Here we collect the band gap, ionisation energy and mean nearest-neighbour distance of 12 films with (11-20) faces. The values come from calculations with PBEsol, run in VASP.

```
crystal,crystal structure,film,band gap (eV),ionisation energy (eV),mean nearest-neighbour distance (Å)
ZnSiBiAs(11-20),R3m,8.3 Å,0.21,4.63,2.42
Al2InAs3(11-20),P3m1,6.2 Å,0.33,5.25,2.48
In2PN(11-20),P3m1,7.6 Å,0.66,5.26,2.21
YTlS2(11-20),R-3m,5.9 Å,0.84,4.22,2.74
NaSbTe2(11-20),R-3m,8.7 Å,0.86,4.59,2.90
AlGaInSb3(11-20),P3m1,4.4 Å,1.13,4.95,2.65
AlSb(11-20),wurtzite,8.7 Å,1.22,5.08,2.65
GaBP2(11-20),R3m,3.5 Å,1.51,5.70,1.98
MgGaInO4(11-20),R3m,6.7 Å,1.81,6.13,1.95
Al2GaAsP2(11-20),P3m1,3.9 Å,1.93,5.75,2.31
CdZnS2(11-20),P3m1,9.8 Å,1.96,6.03,2.36
MgBeO2(11-20),P3m1,7.5 Å,3.45,5.33,1.68
```

The mean nearest-neighbour distance ranges from 1.68 Å for MgBeO2(11-20) to 2.90 Å for NaSbTe2(11-20). In most cases, a higher ionisation energy comes with a smaller mean nearest-neighbour distance. An exception is CdZnS2(11-20). Its ionisation energy of 6.03 eV is higher than the 5.33 eV of MgBeO2(11-20). Its mean nearest-neighbour distance of 2.36 Å is larger than the 1.68 Å of MgBeO2(11-20).